## The substitution energy and distance to the site's neighbours of aluminium-doped crystals

For 9 aluminium-doped crystals, the substitution energy and distance to the site's neighbours were computed with PET-OMat-S+D3(BJ) in UPET 0.3.1, and the results appear in the table.

```
crystal   crystal structure                                                              defect  substitution energy (eV)  mean distance to neighbours (Å)
MoSe2              P6_3/mmc  Al-doped, +3% biaxial strain in the (0001) plane, cell of 24 atoms                       2.1                           2.5596
WSe2               P6_3/mmc                                          Al-doped, cell of 24 atoms                       2.1                           2.5444
Mg3Te2Se               Imm2                                          Al-doped, cell of 30 atoms                       1.6                           2.5942
SiC                  P6_3mc                                          Al-doped, cell of 32 atoms                       1.6                           1.9703
CdTe               wurtzite                                          Al-doped, cell of 36 atoms                       0.3                           2.6569
CdSe            zinc blende                                          Al-doped, cell of 32 atoms                      -0.3                           2.4297
Y2Ge2O7               Fd-3m                                          Al-doped, cell of 44 atoms                      -2.1                           1.9319
MgZn3O4                P3m1  Al-doped, −2% biaxial strain in the (0001) plane, cell of 32 atoms                      -2.7                           1.8028
ZnO             zinc blende                                          Al-doped, cell of 32 atoms                      -2.9                           1.8053
```

The largest distance to the site's neighbours belonged to Al-doped CdTe (2.6569 Å), the smallest to Al-doped MgZn3O4 (1.8028 Å). The substitution energy and the distance to the site's neighbours tended to go up together in this table. A counterexample came from Al-doped WSe2 and Al-doped CdTe: with 2.1 eV the substitution energy of Al-doped WSe2 was higher than the 0.3 eV of Al-doped CdTe, but its distance to the site's neighbours of 2.5444 Å was smaller than 2.6569 Å. For the 3 crystals that contain oxygen, the average distance to the site's neighbours was 1.8467 Å. The remaining crystals averaged 2.4592 Å.

The energies given were for neutral defects, measured against the pure elements as the source and sink of atoms.